For 7 crystals of space group P3m1, the density of states near the Fermi level and Fermi velocity given in the table were obtained from PBE calculations performed with CP2K 2026.2. Prior to these calculations, all structures were relaxed with PBEsol. The column of mean atomic masses is derived from the formulas and is not a result of the calculations.

| crystal | mean atomic mass (u) | DOS within 0.2 eV of the Fermi level (states/eV per atom) | mean Fermi velocity (×10⁵ m/s) |
|---|---|---|---|
| NiCuRh | 75 | 1.730 | 2.182 |
| WMoN2 | 77 | 0.639 | 3.721 |
| NbMoN2 | 54 | 0.585 | 3.319 |
| MnCrSbP | 65 | 0.556 | 3.528 |
| PdPtSnSb | 135 | 0.431 | 7.170 |
| AlCuAg | 66 | 0.301 | 9.273 |
| InCuAg2 | 99 | 0.273 | 10.741 |

The density of states near the Fermi level ranges from 0.273 states/eV per atom for InCuAg2 to 1.730 states/eV per atom for NiCuRh. Across the table, the Fermi velocity generally runs opposite to the density of states near the Fermi level: where the density of states near the Fermi level is higher, the Fermi velocity is usually lower. Not all pairs follow the trend. For WMoN2, the density of states near the Fermi level is higher than for NbMoN2 (0.639 states/eV per atom against 0.585 states/eV per atom), while the Fermi velocity of WMoN2 (3.721 ×10⁵ m/s) is higher than that of NbMoN2 (3.319 ×10⁵ m/s).